## Results for films with (100) faces: work function and mean nearest-neighbour distance

The following table holds the work function and mean nearest-neighbour distance of 10 films with (100) faces. Each value was obtained from a PBEsol calculation in the unnamed plane-wave code.

```
crystal	crystal structure	film	work function (eV)	mean nearest-neighbour distance (Å)
Ni5Pd(100)	–	8 Å, Ni at the surface	4.660	2.39
SrCu2Sb2(100)	P4/nmm	6.8 Å	4.112	2.72
Rb2AgPdF6(100)	I4/mmm	6.1 Å	5.428	2.17
ThRhSi3(100)	I4mm	4.2 Å	4.425	2.53
V8Au(100)	I4/mmm	8.9 Å	3.828	2.48
YNi2Si2(100)	I4/mmm	5.9 Å	4.245	2.37
TaW(100)	–	8 Å, Ta at the surface	4.102	2.67
MgZn4O5(100)	C2/m	4.3 Å	5.065	1.87
Na2CdSn(100)	–	10 Å, Cd at the surface	3.305	3.13
Na2ZrSn(100)	–	10 Å, Zr at the surface	3.143	3.12
```

On the whole, the crystals with the larger mean nearest-neighbour distance are those with the smaller work function. Compare SrCu2Sb2(100) with V8Au(100). The mean nearest-neighbour distance is 2.72 Å for SrCu2Sb2(100) and 2.48 Å for V8Au(100). The work function, however, is 4.112 eV for SrCu2Sb2(100) and 3.828 eV for V8Au(100), so it is larger for SrCu2Sb2(100). Of all crystals in the table, Na2CdSn(100) has the largest mean nearest-neighbour distance, at 3.13 Å. The smallest mean nearest-neighbour distance belongs to MgZn4O5(100), at 1.87 Å.